We start from 8 crystals of space group Pm-3m that contain phosphorus. For each of them the table gives the Poisson's ratio and formation energy, calculated at the PBE level with VASP.

```
crystal  Poisson's ratio  formation energy (eV/atom)
Mn4P               0.312                       0.376
Sn4AsP3            0.280                      -0.011
Sn4As3P            0.277                      -0.036
Ca3GeP             0.245                      -0.590
Y4PN3              0.196                      -1.432
Y4P3N              0.212                      -1.464
Ca3PI3             0.240                      -1.486
Ca3PF3             0.216                      -2.667
```

In most cases, the crystal with the higher formation energy also has the higher Poisson's ratio. A counterexample is found in Y4PN3 and Ca3PI3: -1.432 eV/atom against -1.486 eV/atom in formation energy, so Y4PN3 has the higher formation energy, but 0.196 against 0.240 in Poisson's ratio, so its Poisson's ratio is lower.